**Table of band gap, ionisation energy and electron affinity for films that contain oxygen**

14 films that contain oxygen listed. Their band gap, ionisation energy and electron affinity were calculated with BLYP, run in VASP. Before these runs, all structures were relaxed with PBEsol.

```
crystal          crystal structure                   film  band gap (eV)  ionisation energy (eV)  electron affinity (eV)
HfO2(100)                        –  7 Å, O at the surface            3.6                    5.59                   1.946
MgTiO3(0001)                   R-3                 18.5 Å            3.5                    5.76                   2.229
ZrO2(010)                     Pnma                  8.0 Å            4.6                    7.11                   2.542
La2MgTiO6(010)              P2_1/c                 11.1 Å            2.9                    5.60                   2.688
ZrHfO4(010)                     Pc                 10.1 Å            3.5                    6.92                   3.471
ZrGeO4(001)                 I4_1/a                  7.9 Å            3.9                    7.39                   3.488
YNbO4(001)                    P2/c                 10.5 Å            3.5                    7.06                   3.557
ZrTiO4(100)                  I-4m2                  7.8 Å            3.0                    6.63                   3.619
InCu3O2(0001)                 R-3m                 13.0 Å            0.4                    4.14                   3.694
AlInCdO4(11-20)                R3m                  8.3 Å            1.3                    5.75                   4.423
Ta2O5(010)                    Cmmm                 19.5 Å            1.0                    5.43                   4.466
BiAsO4(001)                 I4_1/a                 11.6 Å            2.6                    7.11                   4.489
BiVO4(001)                  I4_1/a                 11.6 Å            2.1                    7.03                   4.893
HfSiO4(010)                   Cmmm                  9.8 Å            1.1                    6.65                   5.571
```

- The band gap of ZrO2(010) is the largest here, 4.6 eV. That of InCu3O2(0001) is the smallest, 0.4 eV.
- Crystals with a larger electron affinity mostly have a smaller band gap. Not without exceptions.
- Compare BiVO4(001) and InCu3O2(0001). BiVO4(001) has the larger electron affinity, 4.893 eV against 3.694 eV. But its band gap is larger, 2.1 eV against 0.4 eV.
- The 4 crystals that contain zirconium average 3.8 eV in band gap. The others average 2.2 eV.